### Table of band gap, Debye temperature, elastic constant C13 and longitudinal speed of sound for crystals of space group P3m1 that contain phosphorus

The table lists the band gap, Debye temperature, elastic constant C13 and longitudinal speed of sound of 8 crystals of space group P3m1 that contain phosphorus, as calculated with PBEsol in SIESTA.

```
crystal    band gap (eV)  elastic Debye temperature (K)  C13 (GPa)  longitudinal speed of sound (km/s)
Al3As2P             1.30                            422         40                                 6.4
Al3AsP2             1.24                            468         42                                 7.0
Al3SbAsP            0.49                            370         36                                 5.8
Al2SbP              0.26                            357         33                                 5.7
In3AsP2             0.19                            272         36                                 4.5
Ga2SbP              0.00                            306         27                                 4.7
In2SbP              0.00                            224         29                                 4.0
AlGa2SbP2           0.00                            352         35                                 5.4
```

The 5 crystals that contain antimony have a mean band gap of 0.15 eV, against 0.91 eV for the remaining crystals. In general, the band gap is larger where the longitudinal speed of sound is higher. One exception is given by AlGa2SbP2 and In3AsP2, with values of longitudinal speed of sound of 5.4 km/s and 4.5 km/s and values of band gap of 0.00 eV and 0.19 eV. Here the crystal with the higher longitudinal speed of sound, AlGa2SbP2, has the smaller band gap.